### Table: band gaps of crystals of space group I-42m

Using Quantum ESPRESSO at the PBEsol level, we calculated the band gaps of 9 crystals of space group I-42m. The values are listed below. Before these calculations, all structures were relaxed using PBE. The mean atomic mass is determined by the formula and does not depend on the calculations.

| crystal | mean atomic mass (u) | band gap (eV) |
|---|---|---|
| CsRbHf2Cu2N4 | 75.85 | 0.186 |
| NaLaZr2O6 | 44.03 | 3.643 |
| Al2GaInN4 | 36.82 | 1.709 |
| CdAu2GeSe4 | 111.86 | 0.000 |
| BaRu2PbO6 | 64.27 | 0.000 |
| Li2CdGeSe4 | 64.35 | 1.224 |
| CdCu2GeSe4 | 78.50 | 0.000 |
| CdAg2GeSe4 | 89.58 | 0.000 |
| Hf3SnO8 | 65.18 | 3.519 |

Although the mean atomic mass of Li2CdGeSe4 (64.35 u) is almost equal to that of Hf3SnO8 (65.18 u), their band gaps differ clearly, at 1.224 eV and 3.519 eV. If the crystals are compared in pairs, the one with the higher mean atomic mass usually has the smaller band gap. The trend does not hold everywhere. Compare CsRbHf2Cu2N4 and BaRu2PbO6, with a mean atomic mass of 75.85 u and 64.27 u respectively. Although CsRbHf2Cu2N4 has the higher mean atomic mass, its band gap of 0.186 eV is larger than the 0.000 eV found for BaRu2PbO6. The mean band gap is 2.387 eV among the 3 crystals that contain oxygen and 0.520 eV among the remainder.